### Table of volume per atom and density for crystals of space group Pmm2 that contain nitrogen

These are calculated values, not measured ones: volume per atom and density for 11 crystals of space group Pmm2 that contain nitrogen, computed with PBE using the unnamed code. The mean atomic mass is not a calculated result. It follows directly from the chemical formula.

| crystal | volume per atom (Å³) | density (g/cm³) | mean atomic mass (u) |
|---|---|---|---|
| AlGaPN | 15.5 | 3.791 | 35 |
| AlGaAsN | 16.5 | 4.657 | 46 |
| AlGaSbN | 19.1 | 5.047 | 58 |
| AlIn5N6 | 15.0 | 6.301 | 57 |
| ScAlIn2N4 | 11.6 | 6.408 | 45 |
| ZrVN2 | 10.6 | 6.669 | 43 |
| YGaIn2N4 | 12.8 | 7.199 | 56 |
| HfTi2Nb3N6 | 10.6 | 8.296 | 53 |
| ZrHfCN | 12.4 | 9.917 | 74 |
| HfTi2Ta3N6 | 10.6 | 11.777 | 75 |
| HfTa3Cr2N6 | 10.5 | 12.027 | 76 |

Of all entries, HfTa3Cr2N6 has the highest density (12.027 g/cm³), while the density of AlGaPN is lowest (3.791 g/cm³). There is a tendency for the volume per atom to be smaller where the density is higher. An exception to this is ZrHfCN compared with ZrVN2. Its density is higher (9.917 g/cm³ against 6.669 g/cm³), and still its volume per atom (12.4 Å³) is larger than that of ZrVN2 (10.6 Å³). The larger volume per atom of ZrHfCN would lower its density, but its mean atomic mass is 74 u against 43 u for ZrVN2. Density is the ratio of the two quantities, and the mass difference outweighs the volume difference.